This table covers 11 crystals of space group P4/mmm. Its columns give the density of states at the Fermi level and maximum atomic spin moment. The numbers come from r2SCAN calculations run in the unnamed plane-wave code. The structures used here were not relaxed with the same method. They were relaxed beforehand with PBEsol. The average atomic mass is given for reference. It follows from the formula of each crystal.

| crystal | mean atomic mass (u) | DOS at the Fermi level (states/eV per atom) | max. spin moment of an atom (μB) |
|---|---|---|---|
| Fe2CoPd | 69.26 | 0.36 | 3.112 |
| Ba2FeHgS4 | 82.42 | 0.26 | 2.927 |
| Mn4Co4CO | 48.35 | 0.49 | 2.877 |
| Mn4Co4CS | 49.96 | 0.68 | 2.639 |
| Fe4Co4CN | 48.51 | 0.70 | 2.384 |
| MnCo | 56.94 | 1.12 | 1.516 |
| VPb2SbO6 | 68.31 | 0.26 | 1.356 |
| Ta4CoRu | 147.30 | 0.63 | 1.081 |
| VPb2AsO6 | 63.63 | 0.19 | 1.014 |
| NbRu2PbO6 | 59.82 | 0.54 | 0.862 |
| VPb2BiO6 | 77.03 | 0.06 | 0.776 |

Which crystal has the largest maximum atomic spin moment? The answer is Fe2CoPd, with 3.112 μB. The smallest maximum atomic spin moment is found for VPb2BiO6, with 0.776 μB. Sorting the crystals by maximum atomic spin moment does not sort them by density of states at the Fermi level. No clear link between the two appears here. Take the 4 crystals that contain lead. Their maximum atomic spin moment averages 1.002 μB. The other crystals average 2.362 μB.